# Summary of densities in crystals of two elements

This table covers 11 crystals of two elements. Their densities were calculated in VASP at the PW91 level. Unlike the other columns, the mean atomic mass follows directly from the formula. Because PW91 usually gives slightly larger volumes than measured, the densities here are likely slightly too low.

| crystal | mean atomic mass (u) | density (g/cm³) |
|---|---|---|
| CuPt (P4/nmm) | 129 | 15.40 |
| TaP (I4_1md) | 106 | 11.01 |
| MoTe2 (P6_3/mmc) | 117 | 7.09 |
| CoO (WC type) | 37 | 6.64 |
| BaO2 (I4/mmm) | 56 | 5.42 |
| BeTe (zinc blende) | 68 | 4.98 |
| GaP (wurtzite) | 50 | 4.01 |
| MnF2 (P4_2/mnm) | 31 | 3.79 |
| MgTe (wurtzite) | 76 | 3.66 |
| GaF (zinc blende) | 44 | 3.26 |
| SiO2 (P6_422) | 20 | 2.38 |

Of all entries, CuPt has the highest density, at 15.40 g/cm³, and SiO2 the lowest, at 2.38 g/cm³. On the whole, entries whose density is higher also show a higher mean atomic mass. CoO runs against this trend: its density is higher than that of MgTe (6.64 g/cm³ against 3.66 g/cm³), yet its mean atomic mass, at 37 u, is lower than the 76 u of MgTe. Although the atoms of MgTe are heavier than those of CoO, MgTe is less dense, because each atom occupies more volume: 34.4 Å³ against 9.4 Å³.